Lattice parameter b, lattice parameter c and mean nearest-neighbour distance of selected crystals of space group C2/c that contain nitrogen

Using the unnamed code at the PBE level, the lattice parameter b, lattice parameter c and mean nearest-neighbour distance were obtained for 6 crystals of space group C2/c that contain nitrogen. They are listed below.

```
crystal   b (Å)  c (Å)  mean nearest-neighbour distance (Å)
YScGaN3   9.684  5.711                                2.194
YScAlN3   9.550  5.616                                2.145
ScGaInN3  9.690  5.492                                2.185
Mg3Al2N4  7.265  5.486                                1.986
TiNb2N3   9.208  5.323                                2.149
ScAlGaN3  9.259  5.236                                2.083
```

Of all the entries, ScGaInN3 has the largest lattice parameter b, at 9.690 Å. The smallest is that of Mg3Al2N4, at 7.265 Å. There is a general tendency for the mean nearest-neighbour distance to increase with the lattice parameter b. The tendency does not hold for YScAlN3 and TiNb2N3. Although YScAlN3 has the larger lattice parameter b of the two (9.550 Å, 9.208 Å), its mean nearest-neighbour distance of 2.145 Å is smaller than the 2.149 Å of TiNb2N3. The 3 crystals that contain gallium have a mean lattice parameter b of 9.544 Å. The others average 8.674 Å.